What you see in the table are the minimum direct gaps of 11 crystals of two elements, calculated with G0W0@PBEsol using VASP 6.6.1. Before any of this, the structures had already been relaxed with r2SCAN. We didn't compute the mean atomic mass. It is set by the formula of each crystal.

| crystal | structure | minimum direct gap (eV) | mean atomic mass (u) |
|---|---|---|---|
| GaN | wurtzite | 3.125 | 41.87 |
| BaTe | rock salt | 3.011 | 132.47 |
| FeSi | P2_13 | 0.267 | 41.97 |
| CuP2 | P2_1/c | 1.289 | 41.83 |
| MgSe | NiAs type | 3.632 | 51.64 |
| GeC | P6_3mc | 4.108 | 42.32 |
| Cs3Sb | Fm-3m | 1.654 | 130.12 |
| LiC | Immm | 5.611 | 9.48 |
| SiGe | C2/c | 1.070 | 50.36 |
| BaS | rock salt | 3.622 | 84.70 |
| SrSe | rock salt | 4.157 | 83.30 |

In this table there is no clear connection between the minimum direct gap and the mean atomic mass. If you scan the minimum direct gap column, the top value belongs to LiC with 5.611 eV and the bottom value to FeSi with 0.267 eV.